### Maximum gap near the Fermi level and change in volume per atom of fluorine-doped crystals that contain oxygen

The table lists 11 fluorine-doped crystals that contain oxygen with their maximum gap near the Fermi level and change in volume per atom. We calculate all values with PBE in VASP.

```
crystal    crystal structure                                                             defect  max. gap near the Fermi level (eV)  change in volume (%)
SiSn3O8                 Cmmm                                          F-doped, cell of 24 atoms                               0.516                  3.61
Mg4ZnO5                 C2/m                                          F-doped, cell of 30 atoms                               2.811                  2.96
Si2N2O                Cmc2_1                                          F-doped, cell of 30 atoms                               3.778                  2.41
MgZn2O3               P6_3mc                                          F-doped, cell of 36 atoms                               1.032                  1.92
Ca4Al6O13              I-43m                                          F-doped, cell of 46 atoms                               3.470                  1.89
GaInCdO4                Imma                                          F-doped, cell of 28 atoms                               0.824                  1.85
ZrTi3O8                 P2/m                                          F-doped, cell of 24 atoms                               2.178                  1.56
SrTiO3      cubic perovskite                                          F-doped, cell of 40 atoms                               1.895                  0.60
WMoO6                   P4mm                                          F-doped, cell of 32 atoms                               0.281                  0.10
Y2O3                   P-3m1  F-doped, +1% biaxial strain in the (0001) plane, cell of 30 atoms                               3.788                  0.08
W3MoO12                 Amm2                                          F-doped, cell of 32 atoms                               0.476                 -0.67
```

F-doped SiSn3O8 has the largest change in volume per atom in the table, at 3.61 %. F-doped W3MoO12 has the smallest, at -0.67 %. We find no clear link between the change in volume per atom and the maximum gap near the Fermi level in these crystals. A similar change in volume per atom does not mean a similar maximum gap near the Fermi level. F-doped MgZn2O3 has 1.92 % and F-doped Ca4Al6O13 has 1.89 %, but the maximum gap near the Fermi level is 1.032 eV for F-doped MgZn2O3 and 3.470 eV for F-doped Ca4Al6O13.